Calculated values of the effective hole mass and band gap are given below for 11 crystals that contain tin. They were obtained with revTPSS, using VASP 6.6.1. The geometries had been obtained in advance by relaxation with PBEsol. No calculation enters the mean atomic mass, which is fixed by the formula of each crystal.

```
crystal              mean atomic mass (u)  hole mass (mₑ)  band gap (eV)
HfSi2SnO8 (P3m1)                     40.1           2.198          3.299
SiGeSn2O8 (Pm)                       38.8           1.507          1.689
MgSn3O4 (Pm)                         55.6           0.902          0.950
CaSnPbCl6 (P312)                     64.3           0.870          3.059
ZrSnPb2O6 (P4mm)                     72.0           0.647          2.369
Si5SnC6 (R3)                         27.6           0.631          2.204
SiSnC2 (P3m1)                        42.7           0.452          1.085
Hf2SnPbO6 (P4/mmm)                   77.9           0.420          1.996
Sr4Ca4Ge3Sn (Pm)                     70.6           0.374          0.387
Sr2Ca2GeSn (Pmn2_1)                  74.5           0.361          0.341
Sr4Ca4GeSn3 (Pm)                     78.3           0.351          0.302
```

Crystals with a larger band gap tend to have a larger effective hole mass as well. An exception is provided by ZrSnPb2O6 and SiGeSn2O8. The band gap is larger for ZrSnPb2O6, at 2.369 eV compared with 1.689 eV, yet the effective hole mass of ZrSnPb2O6 is smaller, at 0.647 mₑ compared with 1.507 mₑ.

Si5SnC6 and MgSn3O4 constitute a further case in which the tendency is not obeyed. Despite the larger band gap of Si5SnC6 (2.204 eV, as against 0.950 eV), the effective hole mass calculated for Si5SnC6, 0.631 mₑ, is smaller than the 0.902 mₑ of MgSn3O4. Of all entries, the effective hole mass of HfSi2SnO8 is the largest, with 2.198 mₑ. The effective hole mass of Sr4Ca4GeSn3 is the smallest, with 0.351 mₑ.